### Germanium-doped crystals: calculated substitution energy and distance to the site's neighbours

The following table gives calculated substitution energy and distance to the site's neighbours for 10 germanium-doped crystals. The calculations used PET-OMat-S and were carried out in UPET 0.3.1.

| crystal | crystal structure | defect | substitution energy (eV) | mean distance to neighbours (Å) |
|---|---|---|---|---|
| BaZrP2O8 | P-3m1 | Ge-doped, cell of 36 atoms | 4.375 | 1.7593 |
| Y2C3N6 | C2/m | Ge-doped, cell of 33 atoms | 5.693 | 1.7602 |
| Sc2AlGaO6 | R3 | Ge-doped, cell of 40 atoms | 1.372 | 1.9585 |
| Ga5As4P | Imm2 | Ge-doped, cell of 30 atoms | 0.972 | 2.4350 |
| ZnAlGaSe4 | I-4 | Ge-doped, cell of 35 atoms | 1.383 | 2.4499 |
| Na4HgP2 | R-3m | Ge-doped, cell of 28 atoms | 1.422 | 2.5252 |
| ScNiSb | half-Heusler | Ge-doped, cell of 24 atoms | 0.439 | 2.5988 |
| Mg3P2 | Ia-3 | Ge-doped, cell of 40 atoms | 2.166 | 2.6235 |
| TiAl3 | I4/mmm | Ge-doped, cell of 36 atoms | 0.118 | 2.8378 |
| Al3Ag | C2/m | Ge-doped, cell of 36 atoms | 0.355 | 2.9088 |

In most rows, a higher substitution energy is paired with a smaller distance to the site's neighbours. Treat this as a tendency, not a rule. When Ge-doped Mg3P2 and Ge-doped Ga5As4P are compared, the tendency is reversed: Ge-doped Mg3P2 has the higher substitution energy, 2.166 eV against 0.972 eV, yet its distance to the site's neighbours is larger, 2.6235 Å against 2.4350 Å. Ge-doped Na4HgP2 and Ge-doped Sc2AlGaO6 are a further exception. The substitution energy is higher for Ge-doped Na4HgP2 (1.422 eV) than for Ge-doped Sc2AlGaO6 (1.372 eV), but the distance to the site's neighbours does not follow, since 2.5252 Å for Ge-doped Na4HgP2 is larger than 1.9585 Å for Ge-doped Sc2AlGaO6. The defect energies are for neutral defects, with atoms exchanged against the pure elements.